Calculated change in volume per atom, distance to the site's neighbours and substitution energy of zinc-doped crystals that contain silicon

The table lists the change in volume per atom, distance to the site's neighbours and substitution energy of 18 zinc-doped crystals that contain silicon, which I calculated with PET-OMat-S in UPET 0.3.1.

\begin{tabular}{lrrrrr}
\hline
crystal & crystal structure & defect & change in volume (\%) & mean distance to neighbours (Å) & substitution energy (eV) \\
\hline
Co2PdPtSi2 & P-4m2 & Zn-doped, cell of 24 atoms & -0.131 & 2.64 & 0.867 \\
WSiGe & I4mm & Zn-doped, cell of 27 atoms & -0.120 & 2.69 & 0.370 \\
Pd2Si & P-62m & Zn-doped, cell of 27 atoms & 0.046 & 2.57 & 1.281 \\
Ni2Pt2SiGe3 & Pm & Zn-doped, cell of 32 atoms & 0.104 & 2.66 & 1.643 \\
Pt2SiGe & Pmc2\_1 & Zn-doped, cell of 32 atoms & 0.137 & 2.74 & -0.033 \\
PtSi & Pnma & Zn-doped, cell of 32 atoms & 0.200 & 2.69 & 2.092 \\
Pt2Si & I4/mmm & Zn-doped, cell of 24 atoms & 0.246 & 2.71 & 1.372 \\
Li2MgSi & P-43m & Zn-doped, cell of 32 atoms & 0.264 & 2.61 & 0.730 \\
TiPt6Si2 & P-6 & Zn-doped, cell of 27 atoms & 0.380 & 2.69 & 0.342 \\
Y2AlSi2 & Immm & Zn-doped, cell of 35 atoms & 0.463 & 2.54 & 0.795 \\
CdSiP2 & I-42d & Zn-doped, cell of 32 atoms & 1.131 & 2.36 & 1.115 \\
LaCoCuSi2 & I-4m2 & Zn-doped, cell of 25 atoms & 1.212 & 2.52 & -0.146 \\
NiPtSi2 & Pmn2\_1 & Zn-doped, cell of 32 atoms & 1.537 & 2.68 & 1.710 \\
CoNi2Si6 & P-3m1 & Zn-doped, cell of 36 atoms & 2.174 & 2.47 & 2.882 \\
CoNi2RuSi8 & P2/m & Zn-doped, cell of 24 atoms & 2.526 & 2.50 & 2.408 \\
CoSi2 & fluorite & Zn-doped, cell of 24 atoms & 2.599 & 2.46 & 2.317 \\
CoNiSi4 & P4/mmm & Zn-doped, cell of 24 atoms & 3.749 & 2.47 & 3.259 \\
Be4NiSi & F-43m & Zn-doped, cell of 24 atoms & 3.983 & 2.21 & 1.075 \\
\hline
\end{tabular}

Crystals with a larger distance to the site's neighbours mostly have a smaller change in volume per atom. One exception is Zn-doped Pt2Si: its distance to the site's neighbours is larger than that of Zn-doped Co2PdPtSi2 (2.71 Å against 2.64 Å), yet its change in volume per atom is larger (0.246 % against −0.131 %). I find a further exception in Zn-doped Pd2Si and Zn-doped TiPt6Si2. For Zn-doped Pd2Si I get a distance to the site's neighbours of 2.57 Å and a change in volume per atom of 0.046 %, whereas Zn-doped TiPt6Si2, with the larger distance to the site's neighbours of 2.69 Å, has a change in volume per atom of 0.380 %, which is larger. Zn-doped WSiGe and Zn-doped NiPtSi2 have nearly the same distance to the site's neighbours (2.69 Å and 2.68 Å) but clearly different changes in volume per atom (−0.120 % and 1.537 %). Defect energies here are for neutral defects, with atoms exchanged with the pure elements.